## Point defects in crystals that contain lithium compared by distance to the site's neighbours, change in volume per atom and maximum gap near the Fermi level

Below are distance to the site's neighbours, change in volume per atom and maximum gap near the Fermi level of 14 point defects in crystals that contain lithium. None of the values is measured. They were computed in VASP 6.6.1 with PBE.

| crystal | crystal structure | defect | mean distance to neighbours (Å) | change in volume (%) | max. gap near the Fermi level (eV) |
|---|---|---|---|---|---|
| Li6Hf2O7 | C2/c | Y-doped, cell of 30 atoms | 2.246 | 2.81 | 4.26 |
| LiI | NiAs type | Te-doped, cell of 48 atoms | 2.955 | -0.20 | 3.68 |
| LiTaO3 | R3c | Zn-doped, cell of 40 atoms | 2.206 | 1.04 | 3.45 |
| NaLiNb2O6 | R3 | Ta-doped, cell of 40 atoms | 1.917 | -0.18 | 3.23 |
| Li2TaNbO6 | R3 | Hg-doped, cell of 40 atoms | 2.516 | 3.95 | 2.99 |
| CsLiTeO4 | I-4 | Ta-doped, cell of 28 atoms | 1.867 | 1.18 | 2.68 |
| Li16Nb2N8O | R-3 | S-doped, cell of 27 atoms | 2.367 | 7.94 | 2.51 |
| KLiTa2O6 | R3 | W-doped, cell of 40 atoms | 1.967 | -1.00 | 2.01 |
| LiAg3Cl4 | P-43m | 16.7% Mg | 2.407 | 1.18 | 1.81 |
| BaSrLiReO6 | F-43m | W-doped, cell of 40 atoms | 1.939 | 0.54 | 1.81 |
| LiNbO2 | P6_3/mmc | Zr-doped, +1% biaxial strain in the (0001) plane, cell of 32 atoms | 2.186 | 0.05 | 1.40 |
| Li2ZnCdP2 | R3m | 14.3% Bi | 3.000 | 2.51 | 0.98 |
| LiScBi2O7 | C2 | 4.76% N | 2.213 | 0.66 | 0.48 |
| LiRhO2 | Fd-3m | Cd-doped, cell of 32 atoms | 2.301 | 4.92 | 0.44 |

At the top of the maximum gap near the Fermi level range is Y-doped Li6Hf2O7, with 4.26 eV. At the bottom is Cd-doped LiRhO2, with 0.44 eV. In this set, the change in volume per atom does not follow the maximum gap near the Fermi level in any clear way.